Films with (110) faces, calculated density of states near the Fermi level and maximum atomic spin moment

Below are density of states near the Fermi level and maximum atomic spin moment of 9 films with (110) faces, all computed with LDA in GPAW 26.7.0.

| crystal | crystal structure | film | DOS within 0.2 eV of the Fermi level (states/eV per atom) | max. spin moment of an atom (μB) |
|---|---|---|---|---|
| MnGa(110) | P4/mmm | 11.3 Å | 0.6 | 2.465 |
| MnZnS2(110) | P4/mmm | 9.8 Å | 0.5 | 3.777 |
| MnZn2Ni(110) | P4/mmm | 3.7 Å | 0.7 | 2.972 |
| MnCrGa2(110) | Heusler | 6.2 Å | 0.9 | 2.508 |
| MnCo2Si(110) | Heusler | 5.8 Å | 0.8 | 3.036 |
| Cr3Te(110) | Fm-3m | 4.2 Å | 1.3 | 0.000 |
| MnFe2Si(110) | Heusler | 5.8 Å | 1.1 | 2.157 |
| MnCrGe2(110) | Heusler | 8.2 Å | 0.9 | 2.010 |
| MnFe3B2(110) | Fmm2 | 3.5 Å | 1.0 | 2.214 |

Crystals with a higher density of states near the Fermi level mostly have a smaller maximum atomic spin moment. Against this tendency, the density of states near the Fermi level of MnCo2Si(110) exceeds that of MnGa(110) (0.8 states/eV per atom against 0.6 states/eV per atom), while its maximum atomic spin moment is larger: 3.036 μB against 2.465 μB. The highest density of states near the Fermi level belongs to Cr3Te(110) (1.3 states/eV per atom), the lowest to MnZnS2(110) (0.5 states/eV per atom). The 3 crystals that contain chromium have a mean density of states near the Fermi level of 1.0 states/eV per atom. The others average 0.8 states/eV per atom.